Here are the calculated bulk modulus, volume per atom and band gap for 10 crystals that contain rubidium, obtained with PBEsol in VASP 6.6.1. Unlike the other columns, the mean atomic mass follows directly from the formula.

```
crystal	structure	mean atomic mass (u)	bulk modulus (GPa)	volume per atom (Å³)	band gap (eV)
Rb2KScF6	Fm-3m	36.90	37.40	18.3	6.500
RbCl	CsCl type	60.46	20.32	29.4	4.934
RbNaBr2	P4/mmm	67.07	16.54	34.3	3.662
Rb2SeCl6	Fm-3m	51.40	13.84	27.5	2.442
RbICl2	R-3m	70.82	11.69	32.4	2.076
Rb2PbCl6	Fm-3m	65.65	13.02	29.4	1.160
RbAg3Br4	Pm-3m	91.09	35.50	26.5	0.669
Rb2LuYMg8Sb8	C2/m	80.17	41.45	29.0	0.231
Rb2InAgBr6	Fm-3m	87.30	28.72	32.0	0.000
RbAsO3	cubic perovskite	41.68	119.24	11.7	0.000
```

The volume per atom ranges from 11.7 Å³ for RbAsO3 to 34.3 Å³ for RbNaBr2. There is a tendency for the bulk modulus to be lower in crystals whose volume per atom is larger. Compare Rb2InAgBr6 with Rb2SeCl6: volume per atom 32.0 Å³ against 27.5 Å³, bulk modulus 28.72 GPa against 13.84 GPa. The volume per atom of Rb2InAgBr6 is larger, and still its bulk modulus is higher. RbNaBr2 and Rb2PbCl6 do not fit the tendency either. With 34.3 Å³, the volume per atom of RbNaBr2 is larger than the 29.4 Å³ of Rb2PbCl6, but the bulk modulus of RbNaBr2 is higher, at 16.54 GPa against 13.02 GPa.